The following table presents the maximum atomic spin moment and density of states near the Fermi level of 7 point defects in crystals that contain selenium, as calculated with LDA using VASP. The crystal structures used in these calculations had previously been relaxed with PBE+D3(BJ).

| crystal | crystal structure | defect | max. spin moment of an atom (μB) | DOS within 0.4 eV of the Fermi level (states/eV per atom) |
|---|---|---|---|---|
| TaVSe4 | P-6m2 | Ta vacancy, cell of 23 atoms | 0.595 | 0.617 |
| NbVSe4 | P-6m2 | Nb vacancy, cell of 23 atoms | 0.553 | 0.630 |
| V2SeS3 | P3m1 | 16.7% Br | 0.520 | 0.613 |
| VWSeS3 | P3m1 | Te-doped, cell of 24 atoms | 0.485 | 0.390 |
| V2Mo2Se3S5 | P3m1 | 16.7% As | 0.387 | 0.484 |
| NbWSe2S2 | P3m1 | Cr-doped, cell of 24 atoms | 0.008 | 0.361 |
| VMoSe2S2 | P-6m2 | H interstitial, cell of 25 atoms | 0.000 | 0.334 |

The values of the density of states near the Fermi level span the interval between 0.334 states/eV per atom, found for the H interstitial in VMoSe2S2, and 0.630 states/eV per atom, found for the Nb vacancy in NbVSe4. Crystals with a larger maximum atomic spin moment generally have a higher density of states near the Fermi level as well, although the relation is not strict. One deviation concerns the Ta vacancy in TaVSe4 and the Nb vacancy in NbVSe4. The maximum atomic spin moment is larger for the Ta vacancy in TaVSe4, at 0.595 μB against 0.553 μB, but the density of states near the Fermi level of the Ta vacancy in TaVSe4, 0.617 states/eV per atom, is lower than that of the Nb vacancy in NbVSe4, 0.630 states/eV per atom.